Let's start with the table. It has 14 oxygen interstitials, and the maximum gap near the Fermi level and maximum shift of a host atom for each come from calculations with GFN1-xTB in tblite 0.8.0.

```
crystal,crystal structure,defect,max. gap near the Fermi level (eV),max. shift of a host atom (Å)
AgCl,rock salt,"O interstitial, cell of 33 atoms",1.806,1.01
W3MoSe8,Pmm2,"O interstitial, cell of 25 atoms",0.347,0.65
WSe2,P6_3/mmc,"O interstitial, cell of 25 atoms",0.862,0.11
W2SeS3,P3m1,"O interstitial, cell of 25 atoms",0.883,1.28
W2Se3S,P3m1,"O interstitial, cell of 25 atoms",0.955,0.12
SiGe2,Pm,"O interstitial, cell of 25 atoms",0.335,0.45
AlB5N6,Cm,"O interstitial, cell of 37 atoms",1.624,0.88
WMoSe4,P-6m2,"O interstitial, cell of 25 atoms",0.717,0.46
W2MoS6,Cm,"O interstitial, cell of 28 atoms",1.151,0.82
BN,R3m,"O interstitial, cell of 51 atoms",3.712,0.23
WMoSe2S2,P-6m2,"O interstitial, cell of 25 atoms",0.558,1.23
Si5PbC6,P3m1,"O interstitial, cell of 37 atoms",1.799,0.63
SiC,P6_3mc,"O interstitial, −0.75% biaxial strain in the (0001) plane, cell of 33 atoms",1.902,0.54
WS2,P6_3/mmc,"O interstitial, +2% biaxial strain in the (0001) plane, cell of 25 atoms",0.980,0.37
```

The maximum gap near the Fermi level spans from 0.335 eV for the O interstitial in SiGe2 up to 3.712 eV for the O interstitial in BN. Knowing the maximum shift of a host atom of a crystal in this table doesn't really tell you much about its maximum gap near the Fermi level. The 8 crystals that contain tungsten have a mean maximum gap near the Fermi level of 0.807 eV, and the rest have one of 1.863 eV.